**Selected iron-doped crystals and their calculated maximum atomic spin moment and density of states near the Fermi level**

For 12 iron-doped crystals, the maximum atomic spin moment and density of states near the Fermi level given here were obtained from calculations with r2SCAN, performed in the unnamed code.

```
crystal  crystal structure                                                               defect  max. spin moment of an atom (μB)  DOS within 0.4 eV of the Fermi level (states/eV per atom)
ScAl                  R-3m  Fe-doped, +4.5% biaxial strain in the (111) plane, cell of 32 atoms                             2.688                                                       0.53
TaCo4Ir              F-43m                                           Fe-doped, cell of 24 atoms                             2.858                                                       0.92
MnPt7                Fm-3m                                           Fe-doped, cell of 32 atoms                             4.292                                                       1.02
MoP                WC type                                           Fe-doped, cell of 36 atoms                             2.342                                                       0.39
Ni8Ge               I4/mmm                                           Fe-doped, cell of 27 atoms                             3.100                                                       0.99
Ti                     hcp                                           Fe-doped, cell of 36 atoms                             3.053                                                       1.14
TaAl3               I4/mmm                                           Fe-doped, cell of 36 atoms                             3.120                                                       0.23
Sr2VO4              I4/mmm                                           Fe-doped, cell of 35 atoms                             3.828                                                       0.19
Al2CuO4             spinel                                           Fe-doped, cell of 28 atoms                             3.890                                                       0.27
MnCrSb2               Pnnm                                           Fe-doped, cell of 32 atoms                             3.888                                                       0.39
Mn3Al10           P6_3/mmc                                           Fe-doped, cell of 26 atoms                             2.173                                                       0.37
NbN                WC type                                           Fe-doped, cell of 36 atoms                             3.046                                                       0.14
```

The values of the density of states near the Fermi level span the interval between 0.14 states/eV per atom, found for Fe-doped NbN, and 1.14 states/eV per atom, found for Fe-doped Ti. The values given here reveal no systematic dependence of the density of states near the Fermi level on the maximum atomic spin moment.